**Lattice parameter c and volume per atom across crystals of space group P4/nmm that contain silicon**

We calculate the lattice parameter c and volume per atom of 7 crystals of space group P4/nmm that contain silicon with WC, using SIESTA, and collect the results below. Unlike the other columns, the mean atomic mass follows from the formula rather than from the calculations.

\begin{tabular}{lrrr}
\hline
crystal & c (Å) & mean atomic mass (u) & volume per atom (Å³) \\
\hline
ZrCuSiP & 9.40 & 53.5 & 14.983 \\
YPt2Si2 & 9.84 & 107.0 & 17.121 \\
MgAlSi & 6.84 & 26.5 & 18.069 \\
LaPt2Si2 & 9.85 & 117.0 & 18.168 \\
NaAlSi & 7.31 & 26.0 & 20.694 \\
NaGaSi & 7.30 & 40.3 & 20.895 \\
NaInSi & 7.46 & 55.3 & 24.561 \\
\hline
\end{tabular}

LaPt2Si2 tops the table in lattice parameter c with 9.85 Å. MgAlSi sits at the bottom with 6.84 Å. Crystals with a larger lattice parameter c mostly have a higher mean atomic mass as well. One exception is ZrCuSiP compared with NaInSi. Its lattice parameter c is larger (9.40 Å against 7.46 Å), while its mean atomic mass is lower (53.5 u against 55.3 u).